## Computed maximum atomic spin moment and density of states near the Fermi level across films that contain cobalt

For 19 films that contain cobalt, the table gives the maximum atomic spin moment and density of states near the Fermi level. These are calculated values, obtained with PBE in SIESTA. Structures were relaxed with PBEsol first, and the properties were then calculated on those fixed structures with a different method.

```
crystal,crystal structure,film,max. spin moment of an atom (μB),DOS within 0.2 eV of the Fermi level (states/eV per atom)
Co2B(101),I4/mcm,6.4 Å,1.3,1.21
AlCo2Pt(110),Pmmm,8.5 Å,1.5,1.28
CoAgIr(100),Imm2,6.7 Å,2.1,1.23
Co3Cu2(001),C2/m,11.8 Å,1.7,1.00
Co2Cu(10-10),P-3m1,10.7 Å,1.9,0.85
MnCoS2(10-10),P-3m1,8.5 Å,2.7,0.63
FeCo2Ge(110),Heusler,6.0 Å,3.0,0.72
MnCoNiPt(110),Pmm2,8.5 Å,3.8,1.03
AlFeCo2(110),Heusler,4.0 Å,2.8,1.03
CoNiCu(110),I4mm,8.7 Å,1.9,0.98
FeCo2WP2(100),Pmn2_1,3.6 Å,2.3,1.00
CoRh(11-20),WC type,5.2 Å,2.1,1.31
FeCo2Pt(110),Pmmm,4.2 Å,2.8,0.98
AlCo(11-20),WC type,5.4 Å,1.1,0.94
TaCo2Cu(11-20),P3m1,4.0 Å,1.9,0.97
CoAg(11-20),R-3m,6.7 Å,1.9,1.03
TiCo2Sn(110),Heusler,4.2 Å,0.0,0.91
Co3Pd(100),Imm2,6.4 Å,2.0,1.21
FeCo2Ni2(100),C2/m,7.1 Å,2.7,1.16
```

Of all entries, MnCoNiPt(110) has the largest maximum atomic spin moment (3.8 μB) and TiCo2Sn(110) has the smallest maximum atomic spin moment (0.0 μB). Within this table, the maximum atomic spin moment and the density of states near the Fermi level look unrelated. Averaged over the 5 crystals that contain iron, the maximum atomic spin moment is 2.7 μB, compared with 1.9 μB for the rest.